# Calculated volume per atom and density for crystals of space group P-6 that contain germanium

Using GPAW 26.7.0 at the PBE level, we calculated the volume per atom and density of 9 crystals of space group P-6 that contain germanium. The values are listed below. Note the mean atomic mass column: it comes straight from the formula rather than from the calculations.

| crystal | volume per atom (Å³) | mean atomic mass (u) | density (g/cm³) |
|---|---|---|---|
| Ru4GePb | 16.27 | 114 | 11.6 |
| Ru4GeSn | 15.75 | 99 | 10.5 |
| Ti3Pt3Si2Ge | 15.36 | 95 | 10.3 |
| Co3W3Si2Ge | 13.04 | 95 | 12.1 |
| VRu4Ge | 14.61 | 88 | 10.0 |
| Ru6SiGe2 | 14.31 | 87 | 10.1 |
| Ru4SiGe | 14.14 | 84 | 9.9 |
| Co3Pd3Si2Ge | 13.13 | 69 | 8.8 |
| Ni3Pd3Si2Ge | 13.14 | 69 | 8.8 |

The volume per atom ranges from 13.04 Å³ for Co3W3Si2Ge to 16.27 Å³ for Ru4GePb. As the volume per atom becomes larger, the mean atomic mass mostly becomes higher too, with some exceptions. Ru4SiGe and Co3W3Si2Ge go against this tendency. The volume per atom is larger for Ru4SiGe (14.14 Å³) than for Co3W3Si2Ge (13.04 Å³), whereas the mean atomic mass of Ru4SiGe, 84 u, is lower than that of Co3W3Si2Ge, 95 u.